## Data memo: elastic constant C44 and Young's modulus of crystals of space group P3m1 that contain selenium

Calculations with PBE+D3(BJ) in the unnamed code gave the elastic constant C44 and Young's modulus shown below for 9 crystals of space group P3m1 that contain selenium.

```
crystal     C44 (GPa)  Young's modulus (GPa)
W2Te3Se            29                  101.2
NbWSeS3            14                   91.0
TiSnSeS3           12                   62.2
In8Se5S3           11                   39.2
Ga3InSe2S2          9                   46.5
In4Se3S             9                   37.0
TaBiSe2S2           6                   44.6
Nb2Te3Se            5                   41.5
SnTeSe              3                   22.3
```

The elastic constant C44 is highest for W2Te3Se, at 29 GPa, and lowest for SnTeSe, at 3 GPa. Sorting by elastic constant C44 shows a tendency: a higher elastic constant C44 is usually paired with a higher Young's modulus. The tendency does not hold for In8Se5S3 and TaBiSe2S2. Although In8Se5S3 has the higher elastic constant C44, 11 GPa against 6 GPa, its Young's modulus of 39.2 GPa is lower than the 44.6 GPa of TaBiSe2S2. The comparison of In4Se3S with Nb2Te3Se gives another exception. The values of elastic constant C44 are 9 GPa for In4Se3S and 5 GPa for Nb2Te3Se, and those of Young's modulus are 37.0 GPa and 41.5 GPa. The elastic constant C44 of In4Se3S is thus higher, while its Young's modulus is lower.